The following table gives calculated values for the Fermi velocity, minimum optical phonon frequency, maximum zone-centre phonon frequency without LO shift and volume per atom of 6 crystals of space group P4/mmm. The calculations were carried out in VASP with PBEsol.

```
crystal  mean Fermi velocity (×10⁵ m/s)  min. optical phonon at Γ (cm⁻¹)  max. phonon at Γ, no LO shift (cm⁻¹)  volume per atom (Å³)
Zr2CN                               8.0                            215.9                                 522.3                 12.28
CdHgTeS                             7.1                            -41.7                                 166.2                 23.87
NbCo2Cu                             4.1                            157.1                                 267.9                 11.92
ZrHfSi2                             3.9                             93.4                                 364.5                 18.82
TaPt                                6.3                            118.9                                 162.6                 15.87
Nb2CoRu                             2.8                             52.4                                 219.0                 14.72
```

Of the crystals in the table, CdHgTeS has the largest volume per atom, 23.87 Å³, and NbCo2Cu has the smallest, 11.92 Å³. Broadly speaking, the volume per atom decreases as the minimum optical phonon frequency increases in this set, so that a higher minimum optical phonon frequency generally means a smaller volume per atom. The tendency does not hold for every pair. Compare Zr2CN and NbCo2Cu: Zr2CN has the higher minimum optical phonon frequency (215.9 cm⁻¹ against 157.1 cm⁻¹), while its volume per atom is larger (12.28 Å³ against 11.92 Å³). It is customary to report imaginary phonon frequencies as negative values, and the table follows that practice. A negative frequency therefore shows that the structure is not stable in this form.